For 14 indium-doped crystals I ran PET-MAD-S 1.6+D3(BJ) calculations in UPET 0.3.1. The table shows the resulting change in volume per atom, distance to the site's neighbours and substitution energy.

```json
[
  {"crystal": "WMoS4", "crystal structure": "P-6m2", "defect": "In-doped, cell of 24 atoms", "change in volume (%)": 3.18, "mean distance to neighbours (Å)": 2.545, "substitution energy (eV)": 4.20},
  {"crystal": "HfTiSi2C4", "crystal structure": "P3m1", "defect": "In-doped, cell of 32 atoms", "change in volume (%)": 2.74, "mean distance to neighbours (Å)": 2.187, "substitution energy (eV)": 2.67},
  {"crystal": "ZnTe", "crystal structure": "zinc blende", "defect": "In-doped, cell of 32 atoms", "change in volume (%)": 1.58, "mean distance to neighbours (Å)": 2.786, "substitution energy (eV)": 0.47},
  {"crystal": "Ga3AgAs2Se2", "crystal structure": "P-4m2", "defect": "In-doped, cell of 32 atoms", "change in volume (%)": 1.39, "mean distance to neighbours (Å)": 2.595, "substitution energy (eV)": 0.14},
  {"crystal": "GaAl3As4", "crystal structure": "P-43m", "defect": "In-doped, cell of 32 atoms", "change in volume (%)": 1.36, "mean distance to neighbours (Å)": 2.603, "substitution energy (eV)": 0.21},
  {"crystal": "MgGeAs2", "crystal structure": "I-42d", "defect": "In-doped, cell of 32 atoms", "change in volume (%)": 1.17, "mean distance to neighbours (Å)": 2.597, "substitution energy (eV)": -0.17},
  {"crystal": "Ba2TiSnO6", "crystal structure": "Fm-3m", "defect": "In-doped, cell of 40 atoms", "change in volume (%)": 0.99, "mean distance to neighbours (Å)": 2.145, "substitution energy (eV)": 1.53},
  {"crystal": "ZnCd3Te2Se2", "crystal structure": "P3m1", "defect": "In-doped, cell of 32 atoms", "change in volume (%)": 0.20, "mean distance to neighbours (Å)": 2.778, "substitution energy (eV)": 0.23},
  {"crystal": "Cd5HgS6", "crystal structure": "Pm", "defect": "In-doped, cell of 24 atoms", "change in volume (%)": 0.08, "mean distance to neighbours (Å)": 2.495, "substitution energy (eV)": 0.27},
  {"crystal": "Cd6SeS5", "crystal structure": "Cm", "defect": "In-doped, cell of 36 atoms", "change in volume (%)": 0.02, "mean distance to neighbours (Å)": 2.536, "substitution energy (eV)": 0.11},
  {"crystal": "HfSn3SeS7", "crystal structure": "Pm", "defect": "In-doped, cell of 24 atoms", "change in volume (%)": -0.60, "mean distance to neighbours (Å)": 2.629, "substitution energy (eV)": 0.38},
  {"crystal": "HfSnS4", "crystal structure": "P3m1", "defect": "In-doped, cell of 24 atoms", "change in volume (%)": -0.65, "mean distance to neighbours (Å)": 2.609, "substitution energy (eV)": 4.62},
  {"crystal": "Sn4Se5S3", "crystal structure": "Cm", "defect": "In-doped, cell of 24 atoms", "change in volume (%)": -0.65, "mean distance to neighbours (Å)": 2.682, "substitution energy (eV)": 0.16},
  {"crystal": "LiGaPb2O6", "crystal structure": "P-31m", "defect": "In-doped, cell of 30 atoms", "change in volume (%)": -0.81, "mean distance to neighbours (Å)": 2.173, "substitution energy (eV)": -0.94}
]
```

As far as I can tell, the distance to the site's neighbours doesn't follow the substitution energy here, in either direction. The mean distance to the site's neighbours is 2.644 Å among the 5 crystals that contain selenium, against 2.460 Å among those that don't. The distance to the site's neighbours ranges from 2.145 Å for In-doped Ba2TiSnO6 up to 2.786 Å for In-doped ZnTe.

I treated the defects as neutral and took the pure elements as the reference for exchanged atoms.